The table below lists the minimum direct gap, ionisation energy and electron affinity of 8 films with (001) faces, calculated with HSE06@PBE in GPAW 26.7.0. The structures used here are those obtained from a relaxation with r2SCAN.

| crystal | crystal structure | film | minimum direct gap (eV) | ionisation energy (eV) | electron affinity (eV) |
|---|---|---|---|---|---|
| AlAs(001) | Pa-3 | 7.0 Å | 2.74 | 5.988 | 3.62 |
| ZrGeO4(001) | I4_1/a | 7.9 Å | 5.94 | 8.745 | 2.97 |
| SiGe2(001) | C2/c | 16.2 Å, H-capped | 1.39 | 4.754 | 3.38 |
| KNaTe(001) | Pnma | 18.5 Å | 2.57 | 4.037 | 1.47 |
| CsBaI3(001) | Pnma | 10.1 Å | 4.67 | 6.177 | 1.51 |
| CaI2(001) | Pnnm | 13.7 Å | 4.78 | 6.746 | 1.96 |
| CsReO4(001) | I4_1/amd | 14.7 Å | 5.89 | 8.508 | 2.65 |
| NaH(001) | rock salt | 12.0 Å | 4.87 | 4.902 | 0.80 |

The largest minimum direct gap in the table belongs to ZrGeO4(001), at 5.94 eV. The smallest belongs to SiGe2(001), at 1.39 eV. Crystals with a larger minimum direct gap tend to have a higher ionisation energy as well. Comparing NaH(001) with CsBaI3(001) gives a counterexample. The minimum direct gap is larger for NaH(001) (4.87 eV against 4.67 eV), while the ionisation energy is lower (4.902 eV against 6.177 eV).